The table lists the minimum direct gaps of 8 crystals of three elements, calculated with LC-ωPBE in VASP 6.6.1. All structures used here were relaxed beforehand with HSE06. The column of mean atomic mass is determined by the formula, not by the calculations.

```
crystal           minimum direct gap (eV)  mean atomic mass (u)
MgSiO3 (Cmcm)                      13.173                 20.08
Ca2GeO4 (I4/mmm)                   11.279                 30.97
BaSr3O4 (Pm-3m)                     9.265                 58.02
Ag2GeS3 (Cmc2_1)                    6.971                 64.09
SnPb5S6 (C2/m)                      4.535                112.26
SnPb5Se6 (C2/m)                     4.296                135.71
ZnPb4Te5 (C2/m)                     5.426                153.22
HgPb4Te5 (C2/m)                     5.219                166.74
```

The mean atomic mass mostly decreases as the minimum direct gap increases. ZnPb4Te5 departs from this trend. Its minimum direct gap is larger than that of SnPb5S6 (5.426 eV against 4.535 eV), yet its mean atomic mass is higher (153.22 u against 112.26 u). The largest minimum direct gap in the set belongs to MgSiO3, at 13.173 eV, while SnPb5Se6 has the smallest minimum direct gap, at 4.296 eV.